**Table of volume per atom, band gap and formation energy for crystals of space group I-42d**

This entry collects volume per atom, band gap and formation energy of 12 crystals of space group I-42d, each obtained with LDA in CP2K.

```
crystal  volume per atom (Å³)  band gap (eV)  formation energy (eV/atom)
CdSnP2                   24.4          0.478                      -0.070
TlAgSe2                  27.8          0.000                      -0.139
SnS2                     25.0          1.636                      -0.379
ZnCN2                    12.5          3.599                      -0.266
Cd2TeSe                  30.4          0.461                      -0.445
Si2GeC                   14.4          0.467                       0.123
AlAgS2                   20.1          1.792                      -0.879
Zn2SeS                   20.2          1.600                      -0.811
MgSiAs2                  22.9          1.400                      -0.289
CdSnAs2                  27.1          0.000                      -0.089
CdGeP2                   21.6          0.923                      -0.089
Si2GeN4                   9.9          3.507                      -1.089
```

A larger volume per atom generally goes with a smaller band gap across these crystals. The tendency does not hold for SnS2 and Si2GeC. With a larger volume per atom (25.0 Å³ against 14.4 Å³), SnS2 still has a larger band gap (1.636 eV against 0.467 eV).

Among these crystals, the largest volume per atom belongs to Cd2TeSe and the smallest volume per atom to Si2GeN4. The mean volume per atom is 15.3 Å³ for the 3 crystals that contain germanium and 23.4 Å³ for all others.